### Point defects in crystals that contain platinum: substitution energy and density of states near the Fermi level

For 9 point defects in crystals that contain platinum, substitution energy and density of states near the Fermi level were calculated with VASP at the PBE level, and the results are collected below.

| crystal | crystal structure | defect | substitution energy (eV) | DOS within 0.4 eV of the Fermi level (states/eV per atom) |
|---|---|---|---|---|
| Au3Pt5 | I4/mmm | Ag-doped, cell of 32 atoms | −0.204 | 0.920 |
| FePt2MoSn2 | R3m | Pb-doped, cell of 24 atoms | 3.493 | 0.915 |
| Al8Cu2PtIr | C222 | Sn-doped, cell of 36 atoms | 0.683 | 0.398 |
| ZnAgPt2 | P4/mmm | Mg-doped, cell of 32 atoms | −1.954 | 0.344 |
| PdPt5Si3 | C2 | Co-doped, cell of 36 atoms | 0.448 | 0.321 |
| Pt2Si3 | P6_3/mmc | Zn-doped, cell of 30 atoms | 2.183 | 0.302 |
| Pt2Ge | P-62m | Al-doped, cell of 27 atoms | −1.255 | 0.274 |
| PtSi | Pnma | Ir-doped, cell of 32 atoms | −0.339 | 0.243 |
| AlPt | P2_13 | Sn-doped, cell of 32 atoms | 1.719 | 0.139 |

The highest substitution energy in the table belongs to Pb-doped FePt2MoSn2, at 3.493 eV, and the lowest to Mg-doped ZnAgPt2, at −1.954 eV. In this table, density of states near the Fermi level and substitution energy show no clear relation to each other. For Ag-doped Au3Pt5 and Pb-doped FePt2MoSn2, the density of states near the Fermi level is about the same (0.920 states/eV per atom, 0.915 states/eV per atom), while the substitution energy differs clearly (−0.204 eV, 3.493 eV). Defect energies are given for neutral defects, with atoms exchanged with the pure elements.